The table lists the work function and density of states near the Fermi level of 11 films that contain silicon, calculated with r2SCAN+SOC in the unnamed code. Relaxation of the structures had been carried out beforehand with PBEsol.

| crystal | crystal structure | film | work function (eV) | DOS within 0.2 eV of the Fermi level (states/eV per atom) |
|---|---|---|---|---|
| Pt4SiGe(100) | C2/m | 10.0 Å | 4.9 | 0.273 |
| BaSi2(11-20) | P6/mmm | 12.3 Å | 3.0 | 0.319 |
| W2Si3Ge(010) | Cmmm | 11.9 Å | 4.5 | 0.370 |
| Pt2SiGe(100) | – | 7 Å, Ge at the surface | 4.9 | 0.394 |
| WMoSi4(110) | Imma | 7.8 Å | 4.9 | 0.398 |
| ZrHfSi2(100) | P2_1/c | 12.2 Å | 4.3 | 0.442 |
| La3Lu2Pt10Si5Ge5(010) | – | 11 Å, Lu at the surface | 4.5 | 0.443 |
| ZnSiSb2(11-20) | R3m | 6.4 Å | 5.0 | 0.483 |
| LaSi2(100) | I4_1/amd | 10.7 Å | 3.5 | 0.489 |
| W3Si5Ge(100) | Fmm2 | 6.8 Å | 4.3 | 0.658 |
| TiTaSi4(010) | Amm2 | 3.5 Å | 4.7 | 0.845 |

Of the crystals listed, TiTaSi4(010) has the highest density of states near the Fermi level, at 0.845 states/eV per atom, and Pt4SiGe(100) the lowest, at 0.273 states/eV per atom. No clear relation between the work function and the density of states near the Fermi level is found in this table.